## The density, Debye temperature and bulk modulus of crystals of space group Cm

Calculations with PET-OMAD-S in UPET 0.3.1 supplied the density, Debye temperature and bulk modulus of the 15 crystals of space group Cm shown in the table.

| crystal | density (g/cm³) | elastic Debye temperature (K) | bulk modulus (GPa) |
|---|---|---|---|
| W3Si5Ge | 10.3 | 546 | 210.03 |
| Zr3HfSi8 | 5.8 | 522 | 127.82 |
| B6AsP5 | 3.4 | 876 | 154.85 |
| Al3Ga2Sb4As | 4.7 | 272 | 52.15 |
| ScGa5N6 | 5.6 | 550 | 170.69 |
| Cu2HgGeTeSeS2 | 6.3 | 220 | 63.14 |
| Al2Ga2Se3S3 | 4.3 | 319 | 59.86 |
| Mg5HgSe2S4 | 3.5 | 238 | 52.89 |
| ZrHfTi2Si8 | 5.4 | 556 | 131.03 |
| Ga6Sb5As | 5.6 | 246 | 50.03 |
| ScAl2InN4 | 4.4 | 551 | 158.84 |
| TaSi3Ge2C2 | 6.4 | 481 | 141.67 |
| Si9Ge2Sn | 3.3 | 429 | 77.82 |
| Si5SnC6 | 4.1 | 871 | 196.38 |
| Ti5Se3S | 5.5 | 392 | 89.32 |

The Debye temperature is highest for B6AsP5, with 876 K, and lowest for Cu2HgGeTeSeS2, with 220 K. In most pairs of crystals, the one whose Debye temperature is higher also has the higher bulk modulus. One departure from the trend concerns B6AsP5 and W3Si5Ge. The Debye temperature is 876 K for B6AsP5 and 546 K for W3Si5Ge, while the bulk modulus is 154.85 GPa and 210.03 GPa respectively, so the bulk modulus of B6AsP5 is lower. Another counterexample is Al3Ga2Sb4As, whose Debye temperature is higher than that of Cu2HgGeTeSeS2 (272 K against 220 K), while its bulk modulus, at 52.15 GPa, is lower than the 63.14 GPa of Cu2HgGeTeSeS2. Although their Debye temperature is almost equal (546 K for W3Si5Ge, 556 K for ZrHfTi2Si8), the two crystals differ markedly in bulk modulus, with 210.03 GPa and 131.03 GPa. The 4 crystals that contain selenium have a mean Debye temperature of 292 K. For the others, the mean is 536 K.